Crystals of space group I4/mmm and their calculated volume per atom, density of states near the Fermi level and density

For 8 crystals of space group I4/mmm, the volume per atom, density of states near the Fermi level and density were obtained from PBE+D3(BJ) calculations in GPAW 26.7.0 and are collected in the following table.

| crystal | volume per atom (Å³) | DOS within 0.2 eV of the Fermi level (states/eV per atom) | density (g/cm³) |
|---|---|---|---|
| LiCu2P2 | 13.9 | 0.2 | 4.691 |
| BaAl4 | 22.9 | 0.3 | 3.562 |
| WGe2 | 14.9 | 0.3 | 12.187 |
| PdAs2 | 17.0 | 0.4 | 8.347 |
| KZn2Al2 | 21.4 | 0.5 | 3.478 |
| LaAl4 | 20.6 | 0.5 | 3.984 |
| BiI2 | 33.7 | 0.6 | 7.607 |
| CsZn2Al2 | 24.2 | 0.7 | 4.355 |

The lowest density of states near the Fermi level is obtained for LiCu2P2, with 0.2 states/eV per atom, and the highest for CsZn2Al2, with 0.7 states/eV per atom. In most cases, the density of states near the Fermi level is higher where the volume per atom is larger. This tendency does not hold for BaAl4 and LaAl4. Although BaAl4 has the larger volume per atom of the two (22.9 Å³ against 20.6 Å³), its density of states near the Fermi level, 0.3 states/eV per atom, is lower than that of LaAl4, 0.5 states/eV per atom.